LAK calculations in VASP 6.6.1 give the band gap and electron affinity shown below for 11 films that contain scandium. These calculations use structures relaxed with PBE.

| crystal | crystal structure | film | band gap (eV) | electron affinity (eV) |
|---|---|---|---|---|
| ScAl2InN4(11-20) | R-3m | 6.2 Å | 0.38 | 4.31 |
| ScN(001) | rock salt | 18.0 Å | 0.48 | 3.40 |
| Y2Sc3N5(001) | – | 11 Å, Y at the surface | 0.62 | 1.89 |
| LaYSc2In2N6(110) | – | 10 Å, La at the surface | 0.82 | 2.21 |
| Sc3In2N5(001) | – | 11 Å, In at the surface | 0.86 | 3.15 |
| Sc3Al2N5(001) | – | 11 Å, Al at the surface | 0.86 | 4.67 |
| LuSc2N3(010) | Immm | 4.6 Å | 1.10 | 2.29 |
| Sc2AlN3(001) | Immm | 9.2 Å | 1.22 | 2.40 |
| Lu2YSc3In3N9(010) | – | 7 Å, Lu at the surface | 1.69 | 2.58 |
| YScInN3(010) | – | 7 Å, Y at the surface | 1.73 | 2.36 |
| LuScO3(001) | C2/m | 5.9 Å | 4.04 | 2.35 |

The band gap spans from 0.38 eV for ScAl2InN4(11-20) to 4.04 eV for LuScO3(001). The band gap and the electron affinity show no clear relation in this table. Averaged over the 3 crystals that contain lutetium, the band gap is 2.28 eV. For the rest it is 0.87 eV.